Using the chgnet package, the distance to the site's neighbours and change in volume per atom were calculated at the CHGNet 0.3.0 level for 10 point defects in crystals that contain gold, and the values are summarised in the following table.

| crystal | crystal structure | defect | mean distance to neighbours (Å) | change in volume (%) |
|---|---|---|---|---|
| KNa2AuO2 | Pnnm | 12.5% Cl | 2.7836 | 10.8 |
| CuAuO | Cmme | Pb-doped, cell of 24 atoms | 2.4397 | 5.6 |
| CuAuSn8 | C222 | Li-doped, cell of 40 atoms | 3.0128 | 1.6 |
| ZnAu3 | Cmce | 4.17% In | 2.9721 | 1.3 |
| AuSn | NiAs type | 4.17% Ag | 2.9760 | -0.2 |
| AgAu2Pt3 | C2 | 8.33% Li | 2.8703 | -0.4 |
| CrAuO2 | R-3m | 25% Zn | 1.9907 | -0.7 |
| Au | fcc | 12.5% Ga | 2.9367 | -1.3 |
| LuAu | CsCl type | 25% Zr | 3.0413 | -1.8 |
| MgAuSb | I-4m2 | Si-doped, −2% biaxial strain in the (001) plane, cell of 24 atoms | 2.5859 | -2.0 |

For the crystals in the table, the change in volume per atom and the distance to the site's neighbours appear to be unrelated. Crystals that contain oxygen, of which there are 3, show a mean change in volume per atom of 5.2 %, against -0.4 % for the rest of the table. The largest change in volume per atom in the table is that of KNa2AuO2 with 12.5% Cl (10.8 %), and the smallest is that of Si-doped MgAuSb (-2.0 %).